Worked example: density of states near the Fermi level and formation energy of crystals of space group P-6m2 that contain selenium

The density of states near the Fermi level and formation energy of 6 crystals of space group P-6m2 that contain selenium were calculated with PBEsol. The program was VASP. The results are in the table.

```
crystal     DOS within 0.2 eV of the Fermi level (states/eV per atom)  formation energy (eV/atom)
BaSrZr2Se6                                                      0.238                      -1.546
La2CuP2Se                                                       0.825                      -0.808
La2FeP2Se                                                       0.637                      -0.694
MgHgSe2                                                         0.103                      -0.610
Cd4As2Se                                                        0.085                      -0.092
Cd4Sb2Se                                                        0.159                      -0.022
```

There is a trend. A higher density of states near the Fermi level tends to go with a lower formation energy. The trend has exceptions. One is La2CuP2Se. Its density of states near the Fermi level is 0.825 states/eV per atom, above the 0.238 states/eV per atom of BaSrZr2Se6. But its formation energy, -0.808 eV/atom, is higher than the -1.546 eV/atom of BaSrZr2Se6.